### Density, basal-plane product of resistivity and mean free path and basal-plane Drude plasma energy across crystals that contain molybdenum

Below are calculated values of the density, basal-plane product of resistivity and mean free path and basal-plane Drude plasma energy for 8 crystals that contain molybdenum. The method throughout was PBEsol, run in VASP.

\begin{tabular}{lrrrr}
\hline
crystal & structure & density (g/cm³) & basal-plane product of resistivity and mean free path (×10⁻¹⁶ Ω m²) & basal-plane Drude plasma energy (eV) \\
\hline
WMoN2 & P-6m2 & 12.7 & 6.00 & 7.39 \\
RuMo & R-3m & 11.4 & 4.19 & 9.27 \\
AlWMo & I4mm & 11.1 & 11.83 & 4.37 \\
AgMo3 & P4/mmm & 10.4 & 7.21 & 5.57 \\
TaNb2MoC2 & P3m1 & 10.1 & 15.93 & 3.90 \\
Mo2AsP & P-6m2 & 8.3 & 12.83 & 4.92 \\
VMoC2 & P-3m1 & 7.3 & 7.30 & 5.05 \\
Ti3Cu2Mo & P-3m1 & 7.1 & 10.12 & 3.79 \\
\hline
\end{tabular}

Of the crystals listed, WMoN2 has the highest density, at 12.7 g/cm³, whilst Ti3Cu2Mo has the lowest, at 7.1 g/cm³. Basal-plane Drude plasma energy and density broadly go together here: a higher basal-plane Drude plasma energy usually comes with a higher density. VMoC2 goes against this: its basal-plane Drude plasma energy is higher than that of AlWMo (5.05 eV against 4.37 eV), yet its density is lower (7.3 g/cm³ against 11.1 g/cm³).